### Crystals that contain nickel: degree of spin polarisation near the Fermi level and net spin moment per atom

We calculated the degree of spin polarisation near the Fermi level and net spin moment per atom of 9 crystals that contain nickel with PBE, using Quantum ESPRESSO 7.5, and the results are listed below. We list the mean atomic mass for reference. It is obtained from the formula alone. Whether all of these crystals can be made is not something these calculations answer. Some of them exist only on paper so far.

| crystal | degree of spin polarisation (%) | net moment per atom (μB) | mean atomic mass (u) |
|---|---|---|---|
| Fe3Ni2 (I4/mmm) | 42.3 | 1.80 | 57.0 |
| Fe4Ni3Pt (C2/m) | 49.1 | 1.65 | 74.3 |
| Fe3Ni5 (Pmm2) | 65.6 | 1.38 | 57.6 |
| MnFeNi4Pt2 (C2/m) | 41.6 | 1.22 | 92.0 |
| MnNiTeSe (P3m1) | 35.9 | 0.80 | 80.1 |
| CrNiTe2 (Imm2) | 11.1 | 0.78 | 91.5 |
| Co4Ni3Mo (P-4m2) | 66.3 | 0.71 | 63.5 |
| Ni2Cu (CdI2 type) | 71.6 | 0.33 | 60.3 |
| Sc2FeNiO6 (R3) | 98.8 | 0.20 | 30.0 |

If you compare pairs of crystals, the one with the higher mean atomic mass mostly has the lower degree of spin polarisation near the Fermi level. The tendency does not hold for Co4Ni3Mo and Fe3Ni2. The mean atomic mass of Co4Ni3Mo is 63.5 u and that of Fe3Ni2 is 57.0 u, but the degree of spin polarisation near the Fermi level of Co4Ni3Mo (66.3 %) is higher than that of Fe3Ni2 (42.3 %).